**Density, volume per atom and lattice parameter c of crystals of space group I4/m that contain scandium**

All entries are calculated values: the density, volume per atom and lattice parameter c of 6 crystals of space group I4/m that contain scandium, computed with PET-OMAD-S using UPET.

| crystal | density (g/cm³) | volume per atom (Å³) | c (Å) |
|---|---|---|---|
| ScAu4 | 16.108 | 17.17 | 4.024 |
| ScAg4 | 9.227 | 17.15 | 4.027 |
| Sc4AlN5 | 4.326 | 10.63 | 4.422 |
| Sc4InN5 | 5.303 | 11.42 | 4.505 |
| YSc4N5 | 4.766 | 11.80 | 4.565 |
| Mg4Sc | 2.087 | 22.62 | 4.637 |

A larger lattice parameter c is, for most entries, accompanied by a lower density. One exception concerns Sc4InN5 and Sc4AlN5. The lattice parameter c is larger for Sc4InN5 (4.505 Å) than for Sc4AlN5 (4.422 Å), whereas the density is higher for Sc4InN5 (5.303 g/cm³) than for Sc4AlN5 (4.326 g/cm³). Although the lattice parameter c of ScAu4, 4.024 Å, is almost equal to that of ScAg4, 4.027 Å, their densities differ clearly, at 16.108 g/cm³ and 9.227 g/cm³.